For 6 crystals that contain aluminium, the mean nearest-neighbour distance and band gap were calculated with RPBE+D4 using the unnamed plane-wave code. The results are given below.

```
crystal             mean nearest-neighbour distance (Å)  band gap (eV)
AlN (wurtzite)                                    1.880          4.366
AlN (zinc blende)                                 1.883          3.367
AlP (zinc blende)                                 2.348          1.617
Ga3AlAs4 (P-43m)                                  2.433          1.086
AlAs (zinc blende)                                2.439          1.492
AlSb (zinc blende)                                2.650          1.268
```

- Where the mean nearest-neighbour distance is larger, the band gap is usually smaller.
- AlAs and Ga3AlAs4 run against this tendency: AlAs has the larger mean nearest-neighbour distance (2.439 Å against 2.433 Å), yet its band gap is larger (1.492 eV against 1.086 eV).
- Of the crystals listed, AlSb has the largest mean nearest-neighbour distance (2.650 Å) and AlN (wurtzite) the smallest mean nearest-neighbour distance (1.880 Å).
- Moving down the group in the series AlN (zinc blende) 1.883 Å, AlP 2.348 Å, AlAs 2.439 Å, AlSb 2.650 Å, the mean nearest-neighbour distance grows at each step.